Each row of the table is one of 6 point defects in crystals that contain tantalum. The columns give the change in volume per atom, distance to the site's neighbours and density of states near the Fermi level. All entries were obtained with WC in GPAW 26.7.0.

\begin{tabular}{lrrrrr}
\hline
crystal & crystal structure & defect & change in volume (\%) & mean distance to neighbours (Å) & DOS within 0.4 eV of the Fermi level (states/eV per atom) \\
\hline
ScTaMo4 & F-43m & 25\% W & 0.57 & 2.641 & 0.54 \\
TaWMo2P4 & Pmm2 & 25\% B & -5.25 & 2.358 & 0.41 \\
TiTa3W2N6 & P3m1 & 16.7\% P & 6.31 & 2.437 & 0.39 \\
TaWO4 & Cmmm & 12.5\% Br & 16.81 & 2.598 & 0.36 \\
TiTaSi2Ge2 & C2 & 25\% In & 5.25 & 2.838 & 0.30 \\
Ta2NbN3 & P-62c & 25\% V & -2.95 & 2.111 & 0.17 \\
\hline
\end{tabular}

Sorted by density of states near the Fermi level, the table starts with Ta2NbN3 with 25% V at 0.17 states/eV per atom. It ends with ScTaMo4 with 25% W at 0.54 states/eV per atom. No clear tendency links the distance to the site's neighbours to the density of states near the Fermi level here.